## Comparing crystals that contain aluminium by density of states near the Fermi level and net spin moment per atom

Each of the 6 crystals that contain aluminium in this table comes with its density of states near the Fermi level and net spin moment per atom, as calculated with LDA in CP2K. The crystal structures were relaxed beforehand with r2SCAN, a different method from the one used for these values.

```
crystal  structure  DOS within 0.2 eV of the Fermi level (states/eV per atom)  net moment per atom (μB)
Mn3AlC       Pm-3m                                                      1.097                      1.30
Al3Fe4      I4/mmm                                                      0.536                      1.23
AlFe3C       Pm-3m                                                      1.008                      0.66
TiAlO3         R3c                                                      0.575                      0.20
TiAlAg2     P4/mmm                                                      0.755                      0.17
AlCo          Pnma                                                      0.971                      0.14
```

There is no clear trend linking net spin moment per atom and density of states near the Fermi level among these crystals. Mn3AlC has the largest net spin moment per atom in the table, at 1.30 μB, and AlCo the smallest, at 0.14 μB.